The table below lists the minimum optical phonon frequency and mean nearest-neighbour distance of 11 crystals of three elements, all calculated with SevenNet-0 in SevenNet.

| crystal | min. optical phonon at Γ (cm⁻¹) | mean nearest-neighbour distance (Å) |
|---|---|---|
| Mn3Fe3Ni2 (P4mm) | 105.47 | 2.4112 |
| V2W3C5 (P-6m2) | 56.83 | 2.1577 |
| ZrMo3N4 (P-6m2) | 45.52 | 2.1738 |
| Ca4As2S (P3m1) | 42.46 | 2.7816 |
| Ni2RuSi6 (P-3m1) | 39.83 | 2.3552 |
| TaCdSe2 (P-6m2) | 37.03 | 2.6911 |
| PtRhRu2 (P3m1) | 30.16 | 2.6870 |
| GaInS2 (I222) | −74.63 | 2.5609 |
| CaGeS2 (R-3m) | −108.36 | 2.7698 |
| ScGaO3 (cubic perovskite) | −215.35 | 2.2113 |
| TiCO4 (Cmmm) | −1072.39 | 1.7228 |

The mean nearest-neighbour distances range from 1.7228 Å for TiCO4 to 2.7816 Å for Ca4As2S. Comparing the mean nearest-neighbour distance with the minimum optical phonon frequency across the table reveals no consistent pattern. By convention, imaginary phonon frequencies are reported in the table as negative numbers. A structure with such a frequency is not stable in its present form.